## Results of a calculation of mean nearest-neighbour distance, density and minimum direct gap for crystals that contain barium

We calculated the mean nearest-neighbour distance, density and minimum direct gap of 9 crystals that contain barium with PBE+D3 as implemented in CP2K 2026.2, and the table that follows reports the values obtained. The mean atomic mass is included for comparison. It follows from the formula and is not an outcome of the calculations.

```
crystal     structure  mean nearest-neighbour distance (Å)  density (g/cm³)  mean atomic mass (u)  minimum direct gap (eV)
BaSrI2F2         R-3m                                 2.99              4.4                 86.12                     2.69
BaTe        rock salt                                 3.50              5.1                132.47                     1.98
BaSr3F8          C2/m                                 2.55              4.3                 46.01                     6.69
BaSrSb4O12       P2/m                                 2.12              5.2                 50.22                     2.46
BaCa2Sb2       Cmc2_1                                 3.21              4.2                 92.20                     0.62
Ba2HgB2O6        R-3m                                 1.75              6.1                 53.90                     1.42
Ba2In2O5         Ima2                                 2.24              6.1                 64.92                     0.82
BaCu2Se2       I4/mmm                                 2.68              6.6                 84.47                     0.35
BaSrBi4O12       P2/m                                 2.22              6.6                 69.60                     1.20
```

Of all the crystals listed, BaTe shows the largest mean nearest-neighbour distance (3.50 Å) and Ba2HgB2O6 the smallest (1.75 Å). As a rule, though not without exceptions, the crystals with a higher mean atomic mass are also those with a larger mean nearest-neighbour distance. One pair that departs from this trend is Ba2HgB2O6 and BaSr3F8. Although the mean atomic mass of Ba2HgB2O6 is higher (53.90 u compared with 46.01 u), its mean nearest-neighbour distance of 1.75 Å is smaller than the 2.55 Å found for BaSr3F8. It should be kept in mind that such calculations cannot tell whether each of these crystals can be made, and several are known only on paper.